Table of volume per atom and density for crystals that contain titanium

This table reports calculated volume per atom and density for 16 crystals that contain titanium. The calculations were made with MACE-MPA-0 in MACE 0.3.16. The mean atomic mass follows directly from the formula and does not depend on the calculations.

```
crystal      structure  volume per atom (Å³)  mean atomic mass (u)  density (g/cm³)
TiSi3O8           R-3m                18.973                    22             1.90
TiVSi2            Immm                13.690                    39             4.70
Ti3NbC4          Pm-3m                10.496                    36             5.63
Ba2Ti2SO5         Pmm2                15.516                    48             5.16
TiNiCu6           Pmm2                12.449                    61             8.13
TiSiSn2O8         P3m1                25.049                    37             2.44
Ti2GaCu         I4/mmm                15.162                    57             6.27
TiRh            P4/mmm                14.922                    75             8.39
Ti2Ni2Si3Ge         Pm                13.917                    46             5.52
Ti4CuAg         P4/mmm                16.288                    60             6.17
Ti2NiPtSi2      Pmc2_1                14.161                    68             7.93
Li8TiO6         P6_3cm                 9.933                    13             2.22
TiWO5             I4mm                17.953                    45             4.12
ZrTi2PbO6       P4/mmm                12.021                    49             6.77
TiV2WO8             Pm                11.164                    38             5.72
Zr2TiC3           Immm                12.362                    44             5.96
```

The volume per atom is largest for TiSiSn2O8 and smallest for Li8TiO6, with values of 25.049 Å³ and 9.933 Å³. Sorting the crystals by density does not bring their volumes per atom into any recognizable pattern. The mean atomic mass divided by the volume per atom gives the density. If the mass is in u and the volume in Å³, the result must be multiplied by 1.6605 to obtain g/cm³. Of the crystals in the table, 5 contain silicon. Their mean volume per atom is 17.158 Å³, compared with 13.479 Å³ for the remaining ones.